### Crystals of space group P-31m, lattice parameter a and density

For 10 crystals of space group P-31m I ran CHGNet 0.3.0 calculations in the chgnet package to get the lattice parameter a and density. The values are in the table. The mean atomic mass is fixed by the formula, so it is not part of the calculated results.

| crystal | a (Å) | density (g/cm³) | mean atomic mass (u) |
|---|---|---|---|
| NiP2O6 | 4.497 | 4.6 | 24.07 |
| Li2ZrF6 | 5.077 | 3.5 | 24.34 |
| Ti6O | 5.100 | 4.6 | 43.31 |
| CaSb2O6 | 5.323 | 5.1 | 42.18 |
| Ta2N | 5.332 | 15.5 | 125.30 |
| SrSb2O6 | 5.366 | 5.3 | 47.46 |
| PbSb2O6 | 5.384 | 6.6 | 60.75 |
| BaSb2O6 | 5.405 | 5.4 | 52.98 |
| Hf6O | 5.559 | 13.2 | 155.28 |
| Sn6O | 6.132 | 7.0 | 104.04 |

Crystals with a higher mean atomic mass mostly have a larger lattice parameter a as well, though not in every case. I note Ta2N as an exception. Against BaSb2O6, it has the higher mean atomic mass (125.30 u against 52.98 u), while its lattice parameter a is smaller (5.332 Å against 5.405 Å).